## Crystals of space group P3m1: formation energy and maximum atomic spin moment

Using VASP 6.6.1 with PBE, the formation energy and maximum atomic spin moment were calculated for 9 crystals of space group P3m1, and the results are collected in the table below. The column with the mean atomic mass follows from the formula alone and is not a calculated result.

```
crystal    formation energy (eV/atom)  max. spin moment of an atom (μB)  mean atomic mass (u)
CoCuAg                          0.279                              1.71                 76.78
Fe2NiCu                         0.080                              2.54                 58.48
CoIrRu2                         0.033                              1.74                113.32
CrFeN2                         −0.200                              1.72                 33.96
Ta3Cr3C4                       −0.235                              1.62                 74.69
TiTaFe4                        −0.248                              1.59                 75.37
FeW3B8                         −0.306                              1.45                 57.82
EuSnN2                         −0.331                              6.34                 74.67
MgZn4CoO6                      −1.506                              2.53                 36.73
```

The mean atomic mass and the maximum atomic spin moment do not seem to be related in any clear way for these crystals. Although the mean atomic mass of TiTaFe4 (75.37 u) is almost equal to that of EuSnN2 (74.67 u), the maximum atomic spin moment differs clearly: 1.59 μB against 6.34 μB. Looking at the maximum atomic spin moment, the two ends of the range are EuSnN2 with 6.34 μB and FeW3B8 with 1.45 μB.